The minimum direct gaps below were calculated for 8 crystals that contain zinc with rev-vdW-DF2, using Quantum ESPRESSO 7.5. Mean atomic mass comes from the formula, not from the calculations.

```json
[
  {"crystal": "ZnCd2F6", "structure": "Immm", "mean atomic mass (u)": 45, "minimum direct gap (eV)": 3.014},
  {"crystal": "CaZnSn2O4", "structure": "P4mm", "mean atomic mass (u)": 51, "minimum direct gap (eV)": 1.794},
  {"crystal": "Zn2GeSn3O6", "structure": "P4mm", "mean atomic mass (u)": 55, "minimum direct gap (eV)": 1.737},
  {"crystal": "MgZnSnO3", "structure": "P4mm", "mean atomic mass (u)": 43, "minimum direct gap (eV)": 1.653},
  {"crystal": "ZnSn3O4", "structure": "Cm", "mean atomic mass (u)": 61, "minimum direct gap (eV)": 1.257},
  {"crystal": "CdZnS2", "structure": "P-6m2", "mean atomic mass (u)": 60, "minimum direct gap (eV)": 1.001},
  {"crystal": "ZnSnO2", "structure": "C2/m", "mean atomic mass (u)": 54, "minimum direct gap (eV)": 0.737},
  {"crystal": "ZnSnTeSe", "structure": "R3m", "mean atomic mass (u)": 98, "minimum direct gap (eV)": 0.312}
]
```

A higher mean atomic mass tends to go with a smaller minimum direct gap. CaZnSn2O4 and MgZnSnO3 break the pattern. The mean atomic mass of CaZnSn2O4 is higher (51 u against 43 u), but its minimum direct gap is larger (1.794 eV against 1.653 eV). Minimum direct gap ranges from 0.312 eV for ZnSnTeSe to 3.014 eV for ZnCd2F6.